## Work function and density of states near the Fermi level of films that contain tantalum

The table lists the work function and density of states near the Fermi level of 13 films that contain tantalum. All values were calculated with PBEsol in VASP. The geometries used here come from an earlier relaxation with PBE.

| crystal | crystal structure | film | work function (eV) | DOS within 0.2 eV of the Fermi level (states/eV per atom) |
|---|---|---|---|---|
| HfTa2NbO8(010) | Imm2 | 10.5 Å | 3.46 | 0.4 |
| TaWMo(11-20) | P3m1 | 6.8 Å | 4.80 | 1.0 |
| Ta2Ga3(100) | – | 10 Å, Ga at the surface | 4.28 | 0.6 |
| Hf2TaC3(001) | I4/mmm | 13.7 Å | 3.44 | 0.2 |
| TaMo(010) | Cmmm | 7.0 Å | 4.81 | 1.0 |
| TaWMo2(110) | Heusler | 6.8 Å | 4.80 | 1.1 |
| Ta7V2B6(100) | – | 9 Å, V at the surface | 4.31 | 0.6 |
| TaWN2(11-20) | P-6m2 | 8.7 Å | 4.52 | 0.4 |
| TaW2(10-10) | P-3m1 | 11.8 Å | 4.30 | 0.7 |
| TaSiC2(11-20) | P3m1 | 9.7 Å | 4.06 | 0.3 |
| TaW2N3(10-10) | P-62c | 4.3 Å | 4.09 | 0.5 |
| Ta3Si3GeSn2(001) | – | 13 Å, Sn at the surface | 4.23 | 0.6 |
| Zr2TaN3(10-10) | – | 8 Å, Ta at the surface | 3.83 | 0.3 |

TaMo(010) shows the largest work function in the table, with 4.81 eV. Hf2TaC3(001) lies at the other end, with 3.44 eV. Where the work function is larger, the density of states near the Fermi level is usually higher as well. One exception concerns TaWN2(11-20) and Ta3Si3GeSn2(001). Of the two, TaWN2(11-20) has the larger work function, at 4.52 eV compared with 4.23 eV. Its density of states near the Fermi level of 0.4 states/eV per atom is nevertheless lower than the 0.6 states/eV per atom found for Ta3Si3GeSn2(001). The comparison of TaSiC2(11-20) with HfTa2NbO8(010) gives a further counterexample. Although TaSiC2(11-20) has a larger work function than HfTa2NbO8(010) (4.06 eV against 3.46 eV), its density of states near the Fermi level is lower (0.3 states/eV per atom against 0.4 states/eV per atom).